For 14 crystals of three elements, we calculated the elastic constant C13, Debye temperature and formation energy with PBEsol, using GPAW, and collect the results here.

| crystal | C13 (GPa) | elastic Debye temperature (K) | formation energy (eV/atom) |
|---|---|---|---|
| Mg4SiGe (P4/mmm) | 25.07 | 486 | -0.22 |
| ZnSiO3 (R32) | 120.74 | 658 | -2.11 |
| Hg4Te3Se (P-4m2) | 38.79 | 137 | -0.18 |
| NiIrRu2 (P-6m2) | 192.84 | 453 | 0.08 |
| MgHg2Te3 (I-4m2) | 34.32 | 146 | -0.38 |
| AlCuSe2 (I-42d) | 61.63 | 295 | -0.60 |
| ZrSiS4 (I4_1/amd) | 61.27 | 432 | -1.08 |
| NaHgSb (P6_3/mmc) | 9.19 | 152 | -0.23 |
| Li2PtH4 (I4/mmm) | 13.35 | 274 | -0.44 |
| NaSnP (P6_3mc) | 15.88 | 260 | -0.32 |
| TiSnO3 (P4mm) | 61.03 | 371 | -2.34 |
| YAlN2 (R-3m) | 97.54 | 658 | -1.38 |
| ZnHg2Te3 (I-4m2) | 37.98 | 157 | -0.24 |
| Ti3VC4 (I4/mmm) | 128.17 | 962 | -0.80 |

As the elastic constant C13 rises, the Debye temperature mostly rises too, though not in every case. Hg4Te3Se runs against this trend: its elastic constant C13 is higher than that of Li2PtH4 (38.79 GPa against 13.35 GPa), yet its Debye temperature, at 137 K, is lower than the 274 K of Li2PtH4. The 4 crystals that contain mercury have a mean elastic constant C13 of 30.07 GPa, the others 77.75 GPa. Of all entries, NiIrRu2 has the highest elastic constant C13, at 192.84 GPa, and NaHgSb the lowest, at 9.19 GPa.